Values of density of states near the Fermi level, volume per atom and formation energy for 10 crystals that contain gallium follow. They were calculated with PBEsol in VASP 6.6.1. The mean atomic mass requires no calculation, only the formula.

```
crystal	DOS within 0.2 eV of the Fermi level (states/eV per atom)	volume per atom (Å³)	formation energy (eV/atom)	mean atomic mass (u)
Cs2GaAgCl6 (P4/mmm)	0.111	26.532	-1.3723	65.61
GaAg3O3 (R32)	0.589	14.377	-0.4373	63.05
Al2Ga2SbN3 (Cm)	0.172	16.705	-0.4260	44.65
Ga2TeSe (R-3m)	0.400	22.193	-0.2905	86.50
NaGa4 (I4/mmm)	0.210	19.476	-0.1465	60.38
Ga3In2Sb5 (R3m)	0.036	30.995	-0.0820	104.76
GaAg (R-3m)	0.338	16.573	-0.0276	88.80
GaW3N (Pm-3m)	0.484	13.621	0.0255	127.05
Ga2InBi2P (I-4m2)	0.150	29.239	0.0313	117.20
ScGaCuC2 (P-4m2)	0.815	13.048	0.6007	40.45
```

A higher density of states near the Fermi level tends to go with a smaller volume per atom, with some exceptions. Ga2TeSe is an exception: its density of states near the Fermi level is higher than that of Al2Ga2SbN3 (0.400 states/eV per atom against 0.172 states/eV per atom), yet its volume per atom is larger (22.193 Å³ against 16.705 Å³).